VASP calculations at the HSE06+D3(BJ) level provide the band gap and ionisation energy listed here for 7 films that contain tin. Structures used here come from an earlier relaxation with PBEsol.

```
crystal,crystal structure,film,band gap (eV),ionisation energy (eV)
SnC(110),zinc blende,"7.1 Å, H-capped",2.96,5.078
MgSnO2(010),P2_1/m,3.5 Å,2.77,5.349
GeSnN2(010),Ima2,3.8 Å,1.77,5.429
Cs2SnI6(111),Fm-3m,20.0 Å,0.93,6.267
Sn3Se2O4(001),–,"8 Å, Se at the surface",1.38,6.483
Sn3S2O4(001),–,"8 Å, S at the surface",1.73,7.241
SnO2(0001),P3_121,10.4 Å,3.38,8.539
```

Band gap ranges from 0.93 eV for Cs2SnI6(111) to 3.38 eV for SnO2(0001). There is no clear link between band gap and ionisation energy among these crystals.